Calculations with PBE in VASP gave the Poisson's ratio, elastic constant C33, lattice parameter a and Young's modulus of 7 crystals of space group P6_222, which are listed in the table.

| crystal | Poisson's ratio | C33 (GPa) | a (Å) | Young's modulus (GPa) |
|---|---|---|---|---|
| WSi2 | 0.227 | 411.9 | 4.615 | 361.94 |
| TiO2 | 0.413 | 104.1 | 5.756 | 40.19 |
| WSn2 | 0.284 | 244.5 | 5.248 | 168.96 |
| MoPb2 | 0.313 | 185.9 | 5.555 | 99.36 |
| MoSi2 | 0.209 | 414.5 | 4.614 | 361.51 |
| WPb2 | 0.352 | 180.8 | 5.572 | 81.91 |
| VSi2 | 0.169 | 438.3 | 4.567 | 347.18 |

The Young's modulus ranged from 40.19 GPa for TiO2 to 361.94 GPa for WSi2. A higher Young's modulus tended to go with a higher elastic constant C33 in this table. WSi2 and VSi2 did not fit this. The Young's modulus of WSi2 was higher (361.94 GPa against 347.18 GPa), but its elastic constant C33, 411.9 GPa, was lower than the 438.3 GPa of VSi2. The mean Young's modulus was 356.88 GPa for the 3 crystals that contain silicon and 97.61 GPa for the rest.